## Defect formation energy and outward shift of the neighbours across point defects in crystals that contain silicon

For 14 point defects in crystals that contain silicon, we calculated the defect formation energy and outward shift of the neighbours. The calculations used PET-OMat-S+D3(BJ) and were carried out in UPET.

| crystal | crystal structure | defect | defect formation energy (eV) | mean outward shift of neighbours (Å) |
|---|---|---|---|---|
| GeSiC2 | P-4m2 | Si-on-C antisite, cell of 32 atoms | 2.895 | 0.24 |
| Si3SnC4 | P3m1 | Si-on-C antisite (site 3 of 4), −1.5% biaxial strain in the (0001) plane, cell of 32 atoms | 3.664 | 0.23 |
| Si4SnC5 | R3m | Sn-on-Si antisite (site 1 of 4), cell of 40 atoms | 2.503 | 0.18 |
| Si5GeSnC5 | Cm | Ge-on-Si antisite (next to 3 C and 1 Ge), cell of 36 atoms | 0.737 | 0.08 |
| SiGe5N8 | Cc | Ge vacancy (site 3 of 5), cell of 27 atoms | 9.192 | 0.05 |
| ZnSiAs2 | I-42d | Zn-on-Si antisite, −1% biaxial strain in the (001) plane, cell of 32 atoms | 0.889 | 0.05 |
| CoSi | P2_13 | Si vacancy, cell of 31 atoms | 1.172 | -0.02 |
| Si5GeN8 | Pm | N vacancy (site 3 of 8), cell of 27 atoms | 3.305 | -0.06 |
| RuSi | P2_13 | Ru vacancy, cell of 31 atoms | 0.310 | -0.07 |
| Si3Ge3N8 | R3 | Si-on-Ge antisite, cell of 28 atoms | -2.509 | -0.09 |
| SiGeSnN4 | Cm | Ge-on-Sn antisite, cell of 28 atoms | -0.841 | -0.09 |
| Si7SnC8 | Pm | C-on-Si antisite (site 5 of 7), cell of 32 atoms | 4.335 | -0.19 |
| LaNbSi2O8 | I-4m2 | Si vacancy (site 2 of 2), cell of 35 atoms | 9.530 | -0.22 |
| SiSe2 | P2_1/c | Si vacancy (site 1 of 2), cell of 23 atoms | 2.204 | -0.45 |

Of all the crystals here, the Si-on-C antisite in GeSiC2 has the largest outward shift of the neighbours, at 0.24 Å. The Si vacancy in SiSe2 has the smallest, at -0.45 Å. For this set of crystals, the defect formation energy does not track the outward shift of the neighbours. Crystals that contain carbon number 5 here. They have a mean outward shift of the neighbours of 0.11 Å, while the others have one of -0.10 Å.